### Results for crystals of two elements: densities of states near the Fermi level

For 17 crystals of two elements, we calculated the densities of states near the Fermi level with PBE, using FLEUR. The results are collected in the table. Before these calculations, the structures had been relaxed with another method, PBEsol. Unlike the other columns, the mean atomic mass comes straight from the formula and not from the calculations.

| crystal | mean atomic mass (u) | DOS within 0.2 eV of the Fermi level (states/eV per atom) |
|---|---|---|
| Au5Sn (R32) | 183.93 | 0.270 |
| Ta3Mo (P2/m) | 159.70 | 1.045 |
| AlPt3 (I4/mcm) | 153.06 | 0.491 |
| PtGe (I-4m2) | 133.86 | 0.500 |
| Hf2Si (I4/mcm) | 128.35 | 0.403 |
| CoPt (NiAs type) | 127.01 | 1.000 |
| NiW (Pmm2) | 121.27 | 0.888 |
| PtMo3 (Cu3Au type) | 120.73 | 0.829 |
| TaAl (CsCl type) | 103.97 | 0.962 |
| LuS (rock salt) | 103.52 | 0.410 |
| SrPd2 (cubic Laves) | 100.15 | 0.457 |
| YRh (CsCl type) | 95.91 | 0.524 |
| CoAg (NiAs type) | 83.40 | 1.015 |
| ZrV2 (cubic Laves) | 64.37 | 1.869 |
| CoCu2 (CdI2 type) | 62.01 | 0.744 |
| SiGe2 (I4/mmm) | 57.78 | 0.428 |
| Al3Ni5 (Cmmm) | 46.80 | 0.470 |

The density of states near the Fermi level ranges from 0.270 states/eV per atom for Au5Sn to 1.869 states/eV per atom for ZrV2. The mean atomic mass does not follow the density of states near the Fermi level in any clear way here.